Calculated mean nearest-neighbour distance and minimum direct gap for crystals that contain magnesium

We now look at 8 crystals that contain magnesium. Their mean nearest-neighbour distance and minimum direct gap, as given below, come from LDA+U calculations carried out in SIESTA 5.4.2. The mean atomic mass follows from the formula and does not depend on the calculations.

| crystal | mean nearest-neighbour distance (Å) | mean atomic mass (u) | minimum direct gap (eV) |
|---|---|---|---|
| MgTaVO6 (Cm) | 1.8160 | 39.1 | 2.58 |
| MgVSbO6 (Cm) | 1.8511 | 32.6 | 2.10 |
| MgNbVO6 (Cm) | 1.8157 | 29.3 | 2.65 |
| Mg2CrMoO8 (Amm2) | 1.7536 | 27.0 | 2.79 |
| MgTiO3 (R3c) | 1.9149 | 24.0 | 3.62 |
| MgF2 (rutile) | 1.9653 | 20.8 | 6.84 |
| MgO (rock salt) | 2.0929 | 20.2 | 4.82 |
| CaMgC2O6 (R-3) | 1.4726 | 18.4 | 5.30 |

We find no clear connection between the minimum direct gap and the mean nearest-neighbour distance in these crystals. The mean nearest-neighbour distance ranges from 1.4726 Å for CaMgC2O6 up to 2.0929 Å for MgO.